## Calculated maximum atomic spin moment, volume per atom and elastic constant C11 of crystals of space group P-3m1

The maximum atomic spin moment, volume per atom and elastic constant C11 of 10 crystals of space group P-3m1 are listed in the table below. All values were calculated at the PBE level with the unnamed code.

```
crystal     max. spin moment of an atom (μB)  volume per atom (Å³)  C11 (GPa)
BaEuSi4                                  6.7                  23.1      125.1
Mn3CdTe4                                 4.1                  24.7       73.5
Mn2NiO3                                  4.0                  10.2      256.0
Mn2Pd                                    3.5                  14.8      185.9
Fe2Ni9Pt                                 2.9                  11.5      349.1
Fe3Co2Ni                                 2.8                  11.5      307.7
Zn2NiO3                                  1.5                   9.9      264.1
Cs4PtRuF12                               1.2                  20.3       23.1
Cs4PtRhF12                               0.5                  20.3       34.0
Cs4PtIrF12                               0.5                  20.4       33.4
```

The lowest elastic constant C11 is obtained for Cs4PtRuF12, with 23.1 GPa, and the highest for Fe2Ni9Pt, with 349.1 GPa. A larger volume per atom is generally accompanied by a lower elastic constant C11, although the trend is not strict. An exception is found for Mn3CdTe4 and Cs4PtRuF12. The volume per atom of Mn3CdTe4 is larger (24.7 Å³ against 20.3 Å³), yet its elastic constant C11 is higher (73.5 GPa against 23.1 GPa). The mean elastic constant C11 amounts to 294.2 GPa for the 4 crystals that contain nickel and to 79.2 GPa for the others.

Calculations of this kind do not establish whether all of these crystals can be made, and some of them exist only on paper.